In the following table, 13 films that contain aluminium are compared by their ionisation energy and minimum direct gap, each value calculated with HSE06@PBE in GPAW 26.7.0. Structural relaxation had already been done with PBEsol, and the calculations use those structures.

```
crystal,crystal structure,film,ionisation energy (eV),minimum direct gap (eV)
Al2O3(11-20),R-3c,7.2 Å,8.281,5.0
AlGaO3(11-20),R-3,4.9 Å,8.130,3.8
AlGaS3(100),C2/m,22.7 Å,6.853,1.9
AlGa2N3(11-20),P3m1,6.3 Å,6.695,3.2
Al5Ga3In2N10(11-20),–,"8 Å, In at the surface",6.016,2.6
Al3Ga2As3P2(010),Cm,7.9 Å,5.801,2.2
Al2AsP(010),Pmc2_1,13.6 Å,5.771,2.3
AlGa2As3(100),Imm2,4.0 Å,5.762,2.5
GaAlN2(11-20),R-3m,8.8 Å,5.522,1.5
Al2Ga4SbAsP4(11-20),–,"8 Å, As at the surface",5.520,1.9
Al2InAs2P(100),I-4m2,10.1 Å,5.519,1.8
AlSb(110),–,"9 Å, Sb at the surface",5.148,1.8
GaAlSb2(100),P-4m2,19.6 Å,4.931,1.3
```

In most cases, a crystal with a higher ionisation energy also has a larger minimum direct gap. AlGaS3(100) and AlGa2As3(100) run against this tendency: the ionisation energy of AlGaS3(100) is higher (6.853 eV against 5.762 eV), yet its minimum direct gap is smaller (1.9 eV against 2.5 eV). Averaged over the 3 crystals that contain antimony, the minimum direct gap is 1.7 eV. For the remaining crystals the mean is 2.7 eV. At one end of the range lies Al2O3(11-20), with a minimum direct gap of 5.0 eV. At the other lies GaAlSb2(100), with 1.3 eV.